Here you will find 20 films with (110) faces together with their minimum direct gap, electron affinity and ionisation energy. Every value comes from an LDA calculation run in GPAW. The geometries going into these calculations come from a prior relaxation with PBEsol.

| crystal | crystal structure | film | minimum direct gap (eV) | electron affinity (eV) | ionisation energy (eV) |
|---|---|---|---|---|---|
| SiC(110) | zinc blende | 10.8 Å, H-capped | 1.8 | 3.51 | 5.25 |
| HgS(110) | – | 12 Å, S at the surface | 0.4 | 5.34 | 5.73 |
| HgTe(110) | – | 12 Å, Te at the surface | 0.4 | 4.60 | 4.96 |
| MgSiAs2(110) | I-42d | 10.5 Å | 0.9 | 4.48 | 5.37 |
| GaAgSe2(110) | I-42d | 4.2 Å | 2.3 | 4.07 | 6.20 |
| Ga2InN3(110) | – | 10 Å, In at the surface | 0.2 | 4.88 | 5.07 |
| Ga2BiSb(110) | – | 9 Å, Bi at the surface | 0.7 | 4.07 | 4.31 |
| Pb2SeS(110) | P4mm | 9.2 Å | 0.7 | 3.87 | 4.59 |
| PbTe(110) | rock salt | 11.4 Å | 0.3 | 4.56 | 4.77 |
| AlCuSe2(110) | I-42d | 7.9 Å | 1.6 | 4.25 | 5.59 |
| CsTlICl(110) | P4mm | 6.8 Å | 3.2 | 1.96 | 5.12 |
| MgCdTe2(110) | I-42d | 4.6 Å | 2.5 | 3.36 | 5.84 |
| Hg2SeS(110) | Pmc2_1 | 7.4 Å | 0.6 | 5.03 | 5.61 |
| RbInS2(110) | I-42d | 10.4 Å | 1.9 | 3.41 | 5.33 |
| AlP(110) | zinc blende | 15.5 Å | 1.6 | 4.76 | 5.88 |
| TlI(110) | – | 15 Å, Tl at the surface | 1.7 | 4.05 | 5.51 |
| GaAlAs2(110) | Pmn2_1 | 7.2 Å | 0.9 | 3.98 | 4.55 |
| CdS(110) | zinc blende | 12.5 Å | 1.3 | 4.84 | 6.17 |
| AlSb(110) | zinc blende | 13.1 Å | 1.2 | 4.43 | 5.04 |
| InP(110) | zinc blende | 8.3 Å | 1.3 | 4.08 | 5.35 |

On the whole, minimum direct gap and electron affinity move in opposite directions here: a larger minimum direct gap usually comes with a smaller electron affinity. The trend does not hold for AlP(110) and Ga2BiSb(110). AlP(110) has a larger minimum direct gap than Ga2BiSb(110) (1.6 eV and 0.7 eV). Its electron affinity of 4.76 eV is still larger than the 4.07 eV of Ga2BiSb(110).

AlCuSe2(110) likewise does not follow the tendency when set against Pb2SeS(110). With 1.6 eV, its minimum direct gap is larger than the 0.7 eV of Pb2SeS(110), while its electron affinity is larger, at 4.25 eV compared with 3.87 eV. Averaged over the 3 crystals that contain mercury, the minimum direct gap is 0.5 eV. For the remaining crystals it is 1.4 eV.